# Density, Young's modulus and elastic constant C12 of crystals that contain lanthanum

This table brings together 7 crystals that contain lanthanum and their density, Young's modulus and elastic constant C12. The numbers come from PBEsol calculations run in VASP.

```
crystal,density (g/cm³),Young's modulus (GPa),C12 (GPa)
NaLaTa2O6 (Fm-3m),8.09,197.2,104.5
LaI (NiAs type),7.06,87.5,28.5
LiLa (CsCl type),4.38,27.2,20.8
NaLaTe2 (R-3m),5.17,40.8,18.3
LaFe2P2 (I4/mmm),6.79,210.7,92.4
La2MgSiO6 (R-3),6.47,159.4,163.6
LaOF (R-3m),6.20,140.7,88.7
```

Of all the crystals in the table, NaLaTa2O6 has the highest density at 8.09 g/cm³, while LiLa has the lowest density at 4.38 g/cm³. As a rule of thumb, the density tends to be higher where the Young's modulus is higher. There are exceptions. La2MgSiO6 goes against this: its Young's modulus is higher than that of LaI (159.4 GPa against 87.5 GPa), yet its density is lower (6.47 g/cm³ against 7.06 g/cm³). The mean density is 6.92 g/cm³ among the 3 crystals that contain oxygen, compared with 5.85 g/cm³ among the rest.